For 7 films that contain zinc, the electron affinity, ionisation energy and band gap were calculated with r2SCAN+rVV10 using VASP 6.6.1, and the results are gathered in the following table. The calculations start from crystal structures that had already been relaxed with PBE.

```
crystal           crystal structure   film  electron affinity (eV)  ionisation energy (eV)  band gap (eV)
Zn4TeSe2S(11-20)               P3m1  4.1 Å                     3.0                    6.22          3.191
Zn4SeS3(010)                     Cm  5.9 Å                     3.5                    6.22          2.725
ZnAlInS4(11-20)                 R3m  9.9 Å                     4.3                    6.01          1.694
MgZnO2(11-20)                  P3m1  9.9 Å                     3.5                    6.01          2.474
MgZnTe2(11-20)                 P3m1  8.9 Å                     3.2                    5.89          2.690
ZnSnAs2(11-20)                 P3m1  8.4 Å                     4.5                    5.19          0.709
CaZn2As2(10-11)               P-3m1  9.7 Å                     3.9                    4.94          1.059
```

Looking across the table, the electron affinity is mostly smaller where the band gap is larger, even if this does not hold for every pair of crystals. Zn4SeS3(010) runs against this tendency: its band gap of 2.725 eV is larger than that of MgZnTe2(11-20) (2.690 eV), yet its electron affinity, 3.5 eV, is larger than the 3.2 eV found for MgZnTe2(11-20).